For 8 crystals that contain rhodium, the density, mean nearest-neighbour distance and formation energy were calculated with PBEsol using Quantum ESPRESSO 7.5. The results are collected in the following table. The mean atomic mass in the table is not a calculated result but follows directly from the chemical formula.

```
crystal             density (g/cm³)  mean nearest-neighbour distance (Å)  formation energy (eV/atom)  mean atomic mass (u)
Ag3Rh (Cu3Au type)             11.2                                 2.82                      0.2358                 106.6
Co2RhRu (P3m1)                 11.1                                 2.48                      0.0970                  80.5
CuRh2N2Cl2 (R3m)                6.4                                 2.05                      0.0905                  52.6
La2In8Rh (P4/mmm)               8.1                                 3.05                     -0.5098                 118.1
TaMnAlRh (F-43m)               11.1                                 2.61                     -0.5625                  91.4
Al3NiRhRu (P4mm)                7.5                                 2.53                     -0.8171                  57.3
ZnRh2O4 (spinel)                7.2                                 2.01                     -0.9695                  47.9
Al5PtRh4 (P4/m)                 9.2                                 2.59                     -1.0538                  74.2
```

The highest density in the table belongs to Ag3Rh (11.2 g/cm³), whereas the lowest density is found for CuRh2N2Cl2 (6.4 g/cm³). The data suggest that mean atomic mass and density are linked, in the sense that a higher density is mostly found together with a higher mean atomic mass. Against this tendency, La2In8Rh has a higher mean atomic mass than Co2RhRu (118.1 u and 80.5 u) but a lower density (8.1 g/cm³ and 11.1 g/cm³). La2In8Rh has the heavier atoms, yet it is less dense than Co2RhRu. Its atoms take up more room (24.36 Å³ against 12.08 Å³ per atom), and that accounts for the difference in density.